We calculated the band gap and lattice parameter c of 7 crystals of space group I-42d that contain arsenic with HSE06, using VASP, and the results are listed below.

```
crystal,band gap (eV),c (Å)
CdGeAs2,0.477,11.317
ZnSnAs2,0.703,11.781
ZnGeAs2,1.022,11.213
MgSnAs2,1.273,11.908
MgGeAs2,1.541,11.106
CaSiAs2,1.589,8.318
MgSiAs2,1.839,10.683
```

- The lattice parameter c ranges from 8.318 Å for CaSiAs2 up to 11.908 Å for MgSnAs2.
- If you compare pairs of crystals, the one with the larger band gap mostly has the smaller lattice parameter c.
- An example that breaks the pattern: MgSnAs2 (band gap 1.273 eV, lattice parameter c 11.908 Å) and CdGeAs2 (band gap 0.477 eV, lattice parameter c 11.317 Å). Although the band gap of MgSnAs2 is larger, its lattice parameter c is larger.
- Replacing one element by the next heavier member of its group raises the lattice parameter c at each step: MgSiAs2 10.683 Å, MgGeAs2 11.106 Å, MgSnAs2 11.908 Å.